## Comparing mean nearest-neighbour distance and formation energy among crystals that contain sulfur

The table summarizes PBE+D3(BJ) results from GPAW 26.7.0 for the mean nearest-neighbour distance and formation energy of 16 crystals that contain sulfur.

```
crystal      structure  mean nearest-neighbour distance (Å)  formation energy (eV/atom)
GaSbTe2S           R3m                               2.7945                      −0.245
Bi6Te4Se3S2         Cm                               2.9444                      −0.329
AlAuSeS           P3m1                               2.3377                      −0.370
Pt3Se4S2            R3                               2.4647                      −0.393
WSnS4             Pmma                               2.4418                      −0.434
Ga2In2Se3S        P3m1                               2.5417                      −0.527
ReMoS4           P-3m1                               2.3954                      −0.707
TiSn2Se2S4       P-3m1                               2.5629                      −0.729
TiW3Se6S2         P3m1                               2.4951                      −0.747
Ti2Re2SeS7        P3m1                               2.4123                      −0.813
VSeS              P3m1                               2.3829                      −0.832
MoSeS            P-3m1                               2.4437                      −0.843
TaMo3S8          P-6m2                               2.4167                      −1.048
NbMo3S8           Pmm2                               2.4084                      −1.054
Hf2Sn2SeS7        P3m1                               2.5730                      −1.098
ZrS2          fluorite                               2.6804                      −1.463
```

The mean nearest-neighbour distance spans from 2.3377 Å for AlAuSeS up to 2.9444 Å for Bi6Te4Se3S2. We find no consistent pattern linking the formation energy to the mean nearest-neighbour distance in this table.